For 14 crystals that contain platinum, the densities of states near the Fermi level are given in the following table. The values were obtained from calculations with LDA in SIESTA 5.4.2. For the relaxation of the crystal structures, which was done before these calculations, rev-vdW-DF2 had been used. The mean atomic mass is not calculated in the same way as the other columns. It is obtained from the formula alone.

```
crystal,mean atomic mass (u),DOS within 0.2 eV of the Fermi level (states/eV per atom)
Pt2Si3Sn2C3 (R3m),75,0.21
CrPtSe4 (P-3m1),94,0.39
Ti2PtSe4S2 (P3m1),75,0.26
Nb2PtSe4S2 (P3m1),85,0.50
Pt3Se4S2 (C2/m),107,0.17
Pt3Te2Se4 (P3m1),128,0.35
Pt3TeSe5 (P31m),123,0.29
VPtSe3S (P3m1),86,0.48
VPt2Se3S3 (P3m1),86,0.30
TiPt2Se3S3 (P3m1),86,0.19
VPtSe4 (P-3m1),94,0.46
HfPt2Se6 (P-3m1),116,0.12
VPtSnSe6 (P3m1),93,0.38
TiPtSe4 (P-3m1),93,0.30
```

A clear link between mean atomic mass and density of states near the Fermi level is not apparent in this set of crystals. A mean density of states near the Fermi level of 0.41 states/eV per atom is found for the 4 crystals that contain vanadium, and one of 0.28 states/eV per atom for all the others.

Calculations like these are not able to show that every one of these crystals can be made. A number of them exist only on paper.